# Calculated effective electron mass and band gap for crystals of space group Cm that contain nitrogen

For each of 8 crystals of space group Cm that contain nitrogen, the following table gives the effective electron mass and band gap as calculated with PBEsol in VASP.

| crystal | electron mass (mₑ) | band gap (eV) |
|---|---|---|
| GaAl3N4 | 0.27 | 3.456 |
| Al5Ga3N8 | 0.26 | 3.211 |
| Zr3Hf3N4O6 | 0.99 | 2.705 |
| YScB4N6 | 1.37 | 1.981 |
| ScAlGa2In2N6 | 0.20 | 1.310 |
| Zr3Hf3SN6O2 | 1.27 | 1.178 |
| GaB2PN2 | 0.67 | 0.807 |
| Sc2In2BN5 | 0.24 | 0.738 |

The smallest effective electron mass is found for ScAlGa2In2N6 (0.20 mₑ), the largest effective electron mass for YScB4N6 (1.37 mₑ). Comparing the effective electron mass with the band gap across the table reveals no systematic trend. The 3 crystals that contain aluminium have a mean effective electron mass of 0.24 mₑ, compared with 0.91 mₑ for the rest.